This table holds calculated maximum atomic spin moment and maximum gap near the Fermi level of 8 point defects in crystals that contain oxygen. Method: HSE06+D3(BJ), program: the unnamed code. All geometries come from an earlier relaxation with PBE.

| crystal | crystal structure | defect | max. spin moment of an atom (μB) | max. gap near the Fermi level (eV) |
|---|---|---|---|---|
| AlGaCu2O4 | P-3m1 | Cu vacancy, cell of 31 atoms | 0.226 | 2.1 |
| MgZnCdO3 | P3m1 | Cu-doped, cell of 24 atoms | 0.745 | 2.4 |
| LaPO4 | I4_1/amd | N-doped, cell of 36 atoms | 0.501 | 3.7 |
| SrCeO3 | P3m1 | K-doped, cell of 30 atoms | 0.122 | 3.3 |
| Zr2TeSO2 | P2_1 | N-doped, cell of 24 atoms | 0.222 | 1.7 |
| Al2O3 | C2/m | Al vacancy (6-fold site), cell of 29 atoms | 0.645 | 4.8 |
| AlGa2InO6 | Cm | Zn-doped, cell of 30 atoms | 0.435 | 2.9 |
| NaNbO3 | R3c | N-doped, cell of 30 atoms | 0.599 | 1.1 |

No clear trend links the maximum gap near the Fermi level to the maximum atomic spin moment in these crystals. Maximum gap near the Fermi level ranges from 1.1 eV for N-doped NaNbO3 to 4.8 eV for the Al vacancy in Al2O3.